# Crystals that contain selenium: minimum direct gaps

Using GPAW with TASK, we computed the minimum direct gaps of 7 crystals that contain selenium. The table summarizes the results. The structures had been relaxed beforehand with r2SCAN. Unlike the other columns, the mean atomic mass follows directly from the formula.

| crystal | mean atomic mass (u) | minimum direct gap (eV) |
|---|---|---|
| Al2Se3 (I4_1md) | 58.18 | 4.10 |
| ZnSe (P4_2/mnm) | 72.18 | 3.07 |
| ZnCdSeS (P3m1) | 72.21 | 2.29 |
| Zn4TeSe2S (Cm) | 72.39 | 2.48 |
| Ge8Te3Se2S3 (C2/m) | 76.12 | 0.48 |
| InAgSe2 (I-42d) | 95.16 | 1.03 |
| Cd2Hg2Te3Se (P3m1) | 135.97 | 0.32 |

The largest minimum direct gap in the table belongs to Al2Se3 (4.10 eV), the smallest to Cd2Hg2Te3Se (0.32 eV). Broadly, a larger minimum direct gap goes with a lower mean atomic mass in this set. Compare Zn4TeSe2S and ZnCdSeS: Zn4TeSe2S has the larger minimum direct gap, 2.48 eV against 2.29 eV, yet its mean atomic mass of 72.39 u is higher than the 72.21 u found for ZnCdSeS. The 3 crystals that contain tellurium have a mean minimum direct gap of 1.09 eV, the others 2.62 eV.